### Exercise: density of states near the Fermi level, formation energy and volume per atom across crystals that contain tellurium

Using VASP with PBEsol, density of states near the Fermi level, formation energy and volume per atom were computed for 9 crystals that contain tellurium, and these values make up the table below. Only the mean atomic mass was obtained without calculation, simply from the formula.

| crystal | structure | DOS within 0.2 eV of the Fermi level (states/eV per atom) | formation energy (eV/atom) | mean atomic mass (u) | volume per atom (Å³) |
|---|---|---|---|---|---|
| Nb4BTe2C | P-3m1 | 0.5 | -0.5066 | 81.21 | 16.121 |
| Zr2TeC | P6_3/mmc | 0.2 | -1.0205 | 80.51 | 17.649 |
| NiTe | P6_3/mmc | 0.6 | -0.1714 | 93.15 | 17.871 |
| LaTiTeO2 | P4/mmm | 0.4 | -1.9014 | 69.28 | 18.170 |
| ZnHg3TeS3 | Pmm2 | 0.4 | -0.1057 | 111.37 | 21.117 |
| PdPtTe2 | P2_1/m | 0.5 | -0.3212 | 139.18 | 22.236 |
| GaAgTe2 | R-3m | 0.5 | -0.1327 | 108.20 | 23.820 |
| Y2TeSe | R-3m | 0.4 | -1.6309 | 96.10 | 25.587 |
| CdAu2SnTe4 | I-42m | 0.1 | -0.1170 | 141.93 | 32.480 |

- Reading down the column, CdAu2SnTe4 has the largest volume per atom, 32.480 Å³, and Nb4BTe2C the smallest, 16.121 Å³.
- If the rows are compared pairwise, the one with the higher mean atomic mass usually also has the larger volume per atom.
- Against the tendency, Nb4BTe2C combines a higher mean atomic mass than LaTiTeO2 (81.21 u against 69.28 u) with a volume per atom that is smaller (16.121 Å³ against 18.170 Å³).
- Likewise, compare ZnHg3TeS3 with Y2TeSe. The mean atomic mass of ZnHg3TeS3 is higher (111.37 u versus 96.10 u), and still its volume per atom of 21.117 Å³ is smaller than that of Y2TeSe, which is 25.587 Å³.
- Similar mean atomic mass does not guarantee similar volume per atom, as PdPtTe2 (139.18 u, 22.236 Å³) and CdAu2SnTe4 (141.93 u, 32.480 Å³) show.

These calculations say nothing about whether each crystal can be made, and some are known only on paper.